Computed values for crystals of space group P4/nmm: mean nearest-neighbour distance and band gap

I calculated the mean nearest-neighbour distance and band gap of 14 crystals of space group P4/nmm with PBE+D3, using CP2K, and put the results in the table below. The average atomic mass is fixed by the formula, so it doesn't depend on the calculations.

```
crystal	mean atomic mass (u)	mean nearest-neighbour distance (Å)	band gap (eV)
LiHO	7.98	1.3051	4.2
BaSnF4	55.34	2.3703	3.7
SrIBr	98.14	3.3267	3.0
LaCuSeO	74.36	2.4508	1.6
MgSnO2	43.75	2.0846	1.6
AgI	117.39	2.9200	1.3
CdSnO2	65.78	2.2540	1.1
Bi2S2O	99.62	2.5350	0.9
Ag2IBr	105.64	2.8595	0.7
RbCuTe	92.20	3.0098	0.5
LaCuSb2	111.49	2.9348	0.0
SrSbP	80.12	2.6763	0.0
CuSnO2	53.56	2.0434	0.0
CuBiTeO	104.03	2.5166	0.0
```

As a rough trend, the entries with a larger mean nearest-neighbour distance also have a higher mean atomic mass. I'd point to SrIBr and AgI as one exception. The mean nearest-neighbour distance is 3.3267 Å for SrIBr and 2.9200 Å for AgI, while the mean atomic mass is 98.14 u for SrIBr and 117.39 u for AgI, so the mean atomic mass of SrIBr is lower despite its larger mean nearest-neighbour distance. The mean nearest-neighbour distance ranges from 1.3051 Å for LiHO up to 3.3267 Å for SrIBr.

Band gaps calculated with PBE+D3 are usually smaller than measured ones.